### Crystals of space group P3m1: calculated effective hole mass, minimum direct gap and effective electron mass

For 7 crystals of space group P3m1 I computed the effective hole mass, minimum direct gap and effective electron mass with optB88-vdW. The calculations were carried out in SIESTA, and the table summarizes the results. The structures used here had been relaxed with PBE+D3(BJ) in advance. The mean atomic mass follows from the formula and does not depend on the calculations.

```
crystal    hole mass (mₑ)  minimum direct gap (eV)  electron mass (mₑ)  mean atomic mass (u)
Ga4TeSeS2           0.255                     0.30               0.139                 68.70
Hf2SeS3             0.299                     1.36               0.538                 88.69
Al4TeSeS2           0.321                     1.37               0.579                 47.33
AlGaSeS             0.400                     1.70               0.556                 51.93
SiGeN2              0.536                     1.53               0.530                 32.18
Sn5Se3S7            0.581                     0.93               0.349                 70.33
W2TeSe3             0.916                     1.15               0.460                122.03
```

The calculated effective hole mass is smallest for Ga4TeSeS2, with 0.255 mₑ, and largest for W2TeSe3, with 0.916 mₑ. The effective hole masses and mean atomic masses in the table do not vary together in any evident manner.